The table lists the elastic constant C11 and Debye temperature of 8 crystals that contain nickel, which we calculate with PET-OMat-S in UPET. The calculations do not produce the mean atomic mass, which follows from the chemical formula.

| crystal | C11 (GPa) | elastic Debye temperature (K) | mean atomic mass (u) |
|---|---|---|---|
| Fe4CoNi5 (P4/mmm) | 335 | 469.7 | 58 |
| FeCo4Ni3 (P3m1) | 301 | 458.7 | 58 |
| Ta2Ni (I4/mcm) | 301 | 292.1 | 140 |
| CoNiPtSi6 (I4mm) | 218 | 358.1 | 53 |
| InCo2Ni (I4/mmm) | 196 | 316.7 | 73 |
| Zn2CdNi (P4/mmm) | 112 | 226.1 | 75 |
| Ni2PCl (P-4m2) | 111 | 290.4 | 46 |
| Fe5NiTe6 (P-3m1) | 83 | 256.1 | 92 |

- Of all crystals listed, Fe4CoNi5 shows the highest elastic constant C11, at 335 GPa, while Fe5NiTe6 shows the lowest, at 83 GPa.
- The Debye temperature mostly increases along with the elastic constant C11: a higher elastic constant C11 usually comes with a higher Debye temperature.
- Compared with CoNiPtSi6, Ta2Ni has a higher elastic constant C11 (301 GPa against 218 GPa) but a lower Debye temperature (292.1 K against 358.1 K), contrary to the trend.